## Computed ionisation energy, minimum direct gap and electron affinity for films with (010) faces

For 7 films with (010) faces, the table gives the ionisation energy, minimum direct gap and electron affinity obtained from HSE06@PBE calculations in GPAW 26.7.0. The crystal structures had been relaxed with r2SCAN before these calculations.

| crystal | crystal structure | film | ionisation energy (eV) | minimum direct gap (eV) | electron affinity (eV) |
|---|---|---|---|---|---|
| Si5Sn(010) | Imm2 | 11.9 Å, H-capped | 4.571 | 1.199 | 3.37 |
| Ga2InAs3(010) | Cmc2_1 | 7.1 Å | 5.297 | 1.691 | 3.61 |
| AlGa2As3(010) | Cmc2_1 | 3.5 Å | 5.870 | 2.890 | 3.03 |
| BeCd4Te3Se2(010) | Cm | 6.5 Å | 5.965 | 2.339 | 3.63 |
| GaAlN2(010) | Cm | 4.7 Å | 6.288 | 2.846 | 3.44 |
| Ag2S(010) | Cmcm | 6.9 Å | 6.789 | 2.985 | 3.80 |
| SiGeO4(010) | Pc | 7.1 Å | 9.310 | 5.001 | 4.33 |

The ionisation energy and the electron affinity tend to rise together: crystals with a higher ionisation energy mostly show a larger electron affinity. An exception is AlGa2As3(010) against Si5Sn(010): AlGa2As3(010) has the higher ionisation energy of the two (5.870 eV against 4.571 eV), yet its electron affinity of 3.03 eV is smaller than that of Si5Sn(010) (3.37 eV). Of the entries, 3 contain gallium, and their mean electron affinity is 3.36 eV, compared with 3.78 eV for the remaining crystals. At 4.33 eV, the electron affinity of SiGeO4(010) is the largest in the set. That of AlGa2As3(010), 3.03 eV, is the smallest.